Lattice parameter a and density, computed for crystals of space group Pmmm that contain gold

This table contains 7 crystals of space group Pmmm that contain gold with their lattice parameter a and density, calculated with EAM in LAMMPS. The mean atomic mass listed for each crystal follows directly from its formula.

| crystal | a (Å) | mean atomic mass (u) | density (g/cm³) |
|---|---|---|---|
| Fe3Ni8Au | 3.5937 | 69.50 | 9.980 |
| Fe2CoAu | 2.6509 | 91.90 | 11.918 |
| FeCoAuPd | 3.8202 | 104.54 | 12.711 |
| Fe2Ni3Au3 | 3.8487 | 109.83 | 13.608 |
| Fe2Co3Au3 | 3.7942 | 109.92 | 13.627 |
| AuPd3Pt | 2.7703 | 142.26 | 15.594 |
| AgAu7 | 2.8753 | 185.83 | 18.246 |

The values of mean atomic mass give no clear indication of lattice parameter a here. Of all entries, Fe2Ni3Au3 has the largest lattice parameter a, at 3.8487 Å, and Fe2CoAu the smallest, at 2.6509 Å.